## Crystals that contain sulfur: formation energy and band gap from calculation

The table lists the calculated formation energy and band gap of 7 crystals that contain sulfur, obtained at the r2SCAN+D3(BJ) level with GPAW. The average atomic mass came from the formula alone, not from the calculations.

```
crystal       structure  mean atomic mass (u)  formation energy (eV/atom)  band gap (eV)
VMo3Se2S6            Pm                  57.4                     −0.9891           0.00
Nb2W2Te2SeS5         Pm                  87.3                     −0.8730           0.00
WMoSe2S2          P-6m2                  83.6                     −0.8393           0.54
VSnSe2S2             Pm                  65.3                     −0.6681           0.00
MoSnSeS3           P3m1                  65.0                     −0.5305           0.15
Ga4Te3S              Cm                  86.7                     −0.4927           0.90
Sn2Se3S            P3m1                  84.4                     −0.4759           0.93
```

The band gap and the formation energy tended to go up together in this table. The tendency did not hold for WMoSe2S2 and VSnSe2S2. Although WMoSe2S2 had the larger band gap, 0.54 eV against 0.00 eV, its formation energy was lower (−0.8393 eV/atom against −0.6681 eV/atom).